# Distance to the site's neighbours, change in volume per atom and substitution energy across phosphorus-doped crystals that contain carbon

This table holds distance to the site's neighbours, change in volume per atom and substitution energy for 6 phosphorus-doped crystals that contain carbon, all calculated in UPET 0.3.1 at the PET-OMat-S+D3(BJ) level.

| crystal | crystal structure | defect | mean distance to neighbours (Å) | change in volume (%) | substitution energy (eV) |
|---|---|---|---|---|---|
| AgBC4N4 | P-43m | P-doped, cell of 40 atoms | 1.5416 | -0.93 | 1.9 |
| SiC | P6_3mc | P-doped, +1% biaxial strain in the (0001) plane, cell of 32 atoms | 1.8513 | -0.17 | 1.0 |
| Al2CS | R3m | P-doped, −3.6% biaxial strain in the (0001) plane, cell of 28 atoms | 2.2634 | 1.12 | -0.2 |
| Zr3Si5C8 | P-4 | P-doped, cell of 32 atoms | 1.8610 | -0.58 | 0.8 |
| Si5SnC6 | Cm | P-doped, cell of 24 atoms | 2.2041 | 4.66 | 1.5 |
| Ti2CO2 | I-4m2 | P-doped, cell of 25 atoms | 2.4975 | 3.35 | -1.4 |

In most pairs of crystals, the one with the higher substitution energy has the smaller distance to the site's neighbours. Compare P-doped Si5SnC6 and P-doped SiC: substitution energy is 1.5 eV and 1.0 eV, distance to the site's neighbours is 2.2041 Å and 1.8513 Å. So P-doped Si5SnC6 has the higher substitution energy but the larger distance to the site's neighbours. P-doped AgBC4N4 has the highest substitution energy, 1.9 eV. P-doped Ti2CO2 has the lowest, -1.4 eV. Defects are neutral, and the pure elements serve as the source and sink for exchanged atoms.